### Results for point defects in crystals that contain nitrogen: maximum gap near the Fermi level and maximum atomic spin moment

The 7 point defects in crystals that contain nitrogen in the table below were calculated with HISS in the unnamed plane-wave code, and for each we give the maximum gap near the Fermi level and maximum atomic spin moment. Before the calculations reported here, each structure was relaxed with r2SCAN.

| crystal | crystal structure | defect | max. gap near the Fermi level (eV) | max. spin moment of an atom (μB) |
|---|---|---|---|---|
| MgSiN2 | Pna2_1 | B-doped, cell of 32 atoms | 4.74 | 0.5 |
| Si3N4 | P31c | Zn-doped, cell of 28 atoms | 4.69 | 0.6 |
| AlN | wurtzite | far pair of Na dopants, cell of 48 atoms | 2.85 | 0.7 |
| Mg3BN3 | P4/mmm | Mg vacancy (5-fold site), cell of 55 atoms | 1.78 | 0.4 |
| MgCN2 | R-3m | far pair of Ge dopants, cell of 64 atoms | 1.77 | 0.1 |
| Ba3ZnN2O | P4/mmm | Ge-doped, cell of 28 atoms | 1.00 | 0.2 |
| SiGe3Sn2N8 | R3m | Ge vacancy, cell of 27 atoms | 0.68 | 0.7 |

The 3 crystals that contain silicon have a mean maximum atomic spin moment of 0.6 μB, compared with 0.3 μB for the rest. The maximum atomic spin moment and the maximum gap near the Fermi level vary largely independently of each other across the table.